Calculated effective hole mass and band gap of single layers

This exercise uses calculated data for 8 single layers. The table gives effective hole mass and band gap, obtained with LDA in PySCF 2.15.1. The geometries used here come from an earlier relaxation with r2SCAN+D3(BJ).

\begin{tabular}{lrr}
\hline
crystal & hole mass (mₑ) & band gap (eV) \\
\hline
BiI3 & 1.291 & 2.5 \\
WSeS & 0.371 & 1.8 \\
WMoSe4 & 0.495 & 1.5 \\
WTeSe & 0.446 & 1.4 \\
Sn3Se2S4 & 0.433 & 1.2 \\
Sb4Se3S3 & 0.293 & 0.9 \\
Sn4Se5S3 & 0.397 & 0.8 \\
Sb4Te2Se3S & 0.526 & 0.7 \\
\hline
\end{tabular}

Look at the column for the effective hole mass. Its largest entry, 1.291 mₑ, is that of BiI3. Its smallest entry, 0.293 mₑ, is that of Sb4Se3S3. Plotting the effective hole mass against the band gap would give a scattered picture. In this table the two show no clear connection. The mean effective hole mass depends on the group. It is 0.404 mₑ for the 5 crystals that contain sulfur. It is 0.744 mₑ for those that do not.